# Comparison of formation energy and volume per atom across crystals that contain zirconium

For 15 crystals that contain zirconium, the formation energy and volume per atom were calculated with r2SCAN+SOC in the unnamed code. The results follow.

```
crystal              formation energy (eV/atom)  volume per atom (Å³)
Zr4Ti4Ag3Au (I4mm)                      -0.1505                  19.1
ZrZn4As2P2 (P4/mmm)                     -0.3905                  19.7
ZrV2C (Cmcm)                            -0.3909                  12.8
ZrHfTa2Si2 (Fmm2)                       -0.7070                  17.2
ZrTaSi (Fmmm)                           -0.7150                  17.4
Zr2Ta2CN (P3m1)                         -0.9336                  15.0
Zr5Se4 (I4/m)                           -1.2882                  22.2
ZrNb3N4 (I4/mmm)                        -1.3121                  11.0
Zr3C2N (P-3m1)                          -1.4113                  12.8
ZrNb3N4 (Pmm2)                          -1.4347                  11.0
Zr3Ta5N8 (Amm2)                         -1.4429                  11.1
Zr2CN (Pmmn)                            -1.5637                  12.6
ZrHf2VN4 (P3m1)                         -1.5856                  11.0
ZrHfTaN3 (P3m1)                         -1.5986                  11.4
ZrHf2CN2 (P3m1)                         -1.6829                  12.1
```

ZrZn4As2P2 and ZrV2C have nearly the same formation energy, -0.3905 eV/atom and -0.3909 eV/atom, but clearly different volumes per atom, 19.7 Å³ and 12.8 Å³. Crystals with a higher formation energy tend to have a larger volume per atom as well. Compare ZrV2C and Zr5Se4. The formation energy is higher for ZrV2C (-0.3909 eV/atom) than for Zr5Se4 (-1.2882 eV/atom), while the volume per atom is smaller for ZrV2C (12.8 Å³) than for Zr5Se4 (22.2 Å³). The same holds for ZrNb3N4 (I4/mmm) relative to Zr2CN. At -1.3121 eV/atom, its formation energy is higher than the -1.5637 eV/atom of Zr2CN, yet its volume per atom, 11.0 Å³, is smaller than the 12.6 Å³ of Zr2CN. Dividing the table by whether the crystals contain nitrogen gives 9 crystals with a mean volume per atom of 12.0 Å³ and a remainder with a mean of 18.1 Å³.